The band gaps of crystals of two elements

Calculations with GLLB-SC in GPAW 26.7.0 supplied the band gaps for the 12 crystals of two elements listed here. The geometries were not optimised in these calculations but taken from an earlier relaxation with PBEsol. Mean atomic masses follow from the chemical formulas and are therefore not computed quantities.

```
crystal    structure  mean atomic mass (u)  band gap (eV)
BaBr2           Pnma                    99          7.345
HfO2        P2_12_12                    70          6.735
CaBr2           Pnnm                    67          8.240
In2S3             Cc                    65          3.090
SnO2           Fd-3m                    50          4.554
ZnS             P3m1                    49          3.759
K2S         P6_3/mmc                    37          5.515
GaF3            R-3c                    32          8.967
BP          wurtzite                    21          1.548
BeS      zinc blende                    21          4.915
SiO2              P1                    20         10.294
SiO2            Ama2                    20         10.079
```

The spread in band gap is bounded by BP, at 1.548 eV, and SiO2 (P1), at 10.294 eV. Knowing the mean atomic mass of one of these crystals says little about its band gap. For the 4 members of the table that contain sulfur, the mean band gap comes to 4.320 eV. The other crystals reach a mean of 7.220 eV.